The table below lists the mean nearest-neighbour distance, net spin moment per atom, work function and density of states near the Fermi level of 8 films with (111) faces, all calculated with PBEsol in VASP.

| crystal | crystal structure | film | mean nearest-neighbour distance (Å) | net moment per atom (μB) | work function (eV) | DOS within 0.2 eV of the Fermi level (states/eV per atom) |
|---|---|---|---|---|---|---|
| Co2Ni3(111) | – | 10 Å, Co at the surface | 2.419 | 1.054 | 5.23 | 1.282 |
| Fe3Pd(111) | Cu3Au type | 4.2 Å | 2.440 | 2.153 | 4.82 | 1.300 |
| Pr(111) | fcc | 5.2 Å | 3.177 | 2.565 | 3.43 | 6.800 |
| CoPd(111) | – | 8 Å, Pd at the surface | 2.417 | 0.945 | 5.17 | 0.870 |
| Fe2Au(111) | – | 7 Å, Fe at the surface | 2.687 | 1.999 | 4.42 | 1.551 |
| Co3Mo(111) | Cu3Au type | 8.2 Å | 2.406 | 0.285 | 5.23 | 1.207 |
| Fe3Ni2Pt3(111) | – | 8 Å, Pt at the surface | 2.471 | 1.294 | 5.37 | 0.844 |
| TiCo3(111) | Cu3Au type | 6.1 Å | 2.472 | 0.741 | 4.89 | 1.123 |

The largest net spin moment per atom in this table is that of Pr(111), 2.565 μB, while the smallest is that of Co3Mo(111), 0.285 μB. There is a tendency here: the larger the net spin moment per atom, the larger the mean nearest-neighbour distance. It does not hold for every pair. Compared with TiCo3(111), Co2Ni3(111) has the larger net spin moment per atom (1.054 μB against 0.741 μB), yet its mean nearest-neighbour distance of 2.419 Å is smaller than the 2.472 Å of TiCo3(111). The mean net spin moment per atom is 0.756 μB for the 4 crystals that contain cobalt, and 2.003 μB for those that do not.